Computed density and effective electron mass, crystals that contain chlorine

This table collects density and effective electron mass for 16 crystals that contain chlorine, all obtained from r2SCAN calculations in GPAW.

```
crystal	structure	density (g/cm³)	electron mass (mₑ)
Cu4I3Cl	P-43m	5.43	0.21
PbCl2	rutile	4.60	0.62
BaClF	P4/nmm	4.50	0.54
NaAgBrCl	R3m	4.34	0.33
NaAgCl2	P-3m1	3.87	0.45
InCl3	R-3c	3.73	0.46
ScCdS2Cl	P2/m	3.67	0.35
Sc3C2Cl	P-3m1	3.59	0.47
CsGaCl3	Fm-3m	3.58	0.35
KAgCl2	P-3m1	3.56	0.39
RbICl2	R-3m	3.51	1.07
Ca6Sb3Br2Cl	P31m	3.12	0.35
Na4Br3Cl	Pm-3m	3.01	0.35
Mg4Cl5F3	P-43m	2.69	0.38
CaCl2	Pnnm	2.20	0.93
Mg2PCl	P-6m2	2.11	0.32
```

Sorting by density gives no clear ordering of the effective electron mass. The effective electron mass ranges from 0.21 mₑ for Cu4I3Cl to 1.07 mₑ for RbICl2.